# Crystals of space group R3: effective hole mass and volume per atom

Below are effective hole mass and volume per atom for 18 crystals of space group R3, as obtained from calculations with LDA in VASP 6.6.1.

| crystal | hole mass (mₑ) | volume per atom (Å³) |
|---|---|---|
| NaLiTaVO6 | 2.62 | 10.24 |
| MgZnGe2O6 | 2.10 | 9.58 |
| AlGaIn2O6 | 1.89 | 10.61 |
| Li2TaSbO6 | 1.87 | 10.15 |
| LiHfTiBiO6 | 2.10 | 11.76 |
| Sc2TiZnO6 | 1.57 | 10.65 |
| Mg6TeSe5 | 0.56 | 26.47 |
| MgCdSn2O6 | 2.04 | 11.78 |
| Al3GaS6 | 0.64 | 16.98 |
| Zn2GeSnO6 | 2.25 | 10.35 |
| Zr3Si3N8 | 1.42 | 11.45 |
| ScAlGa2O6 | 2.01 | 9.65 |
| ZrPbBi2O6 | 0.82 | 15.08 |
| Zn6TeSe5 | 0.25 | 22.55 |
| MgZnSn2O6 | 1.93 | 11.07 |
| AsPI6 | 0.82 | 33.24 |
| Al3InO6 | 2.04 | 9.26 |
| MgZnSi2O6 | 2.10 | 8.71 |

The volume per atom ranges from 8.71 Å³ for MgZnSi2O6 to 33.24 Å³ for AsPI6. Crystals with a larger effective hole mass tend to have a smaller volume per atom. LiHfTiBiO6 and Li2TaSbO6 do not follow this tendency. LiHfTiBiO6 has the larger effective hole mass (2.10 mₑ against 1.87 mₑ), but its volume per atom is larger (11.76 Å³ against 10.15 Å³). Replacing one element by the next member of its group raises the volume per atom at each step: MgZnSi2O6 8.71 Å³, MgZnGe2O6 9.58 Å³, MgZnSn2O6 11.07 Å³. The mean volume per atom is 10.68 Å³ among the 13 crystals that contain oxygen and 22.14 Å³ among the rest. With LDA, volumes are usually slightly underestimated and densities correspondingly slightly overestimated.